Crystals that contain oxygen, calculated elastic constant C13, elastic constant C33 and mean nearest-neighbour distance

All values in this table were calculated with PET-OMat-S, using UPET. It covers the elastic constant C13, elastic constant C33 and mean nearest-neighbour distance of 13 crystals that contain oxygen. It was not determined here whether each crystal could actually be produced. Some existed only as calculated structures.

```
crystal,C13 (GPa),C33 (GPa),mean nearest-neighbour distance (Å)
CrCoO3 (R3c),129.99,302,1.9357
MnZn2CdO4 (P3m1),84.81,173,2.0381
LaFeRu2O6 (R3),137.22,173,2.0653
ScTaO4 (I4_1md),124.88,402,1.9964
LaPb2BiO6 (R-3),41.15,101,2.2686
Li2NbSbO6 (R-3),94.64,255,1.9869
FeCuSn2O6 (R3),90.90,177,2.0427
BaZrGa2O6 (P4/mmm),97.77,275,2.0818
TiVO4 (I-4m2),128.53,189,1.9416
MgOsO3 (R-3),127.19,284,2.0048
FeCuSeO (P3m1),57.93,121,2.1151
HfCoO3 (R-3),88.74,197,2.0485
MgCdGePbO6 (R3),80.75,200,2.0106
```

Of all entries, LaPb2BiO6 had the largest mean nearest-neighbour distance (2.2686 Å) and CrCoO3 the smallest (1.9357 Å). Crystals with a higher elastic constant C33 generally had a smaller mean nearest-neighbour distance. The trend did not hold for BaZrGa2O6 compared with MnZn2CdO4. Although BaZrGa2O6 had the higher elastic constant C33 (275 GPa versus 173 GPa), its mean nearest-neighbour distance (2.0818 Å) was larger than that of MnZn2CdO4 (2.0381 Å).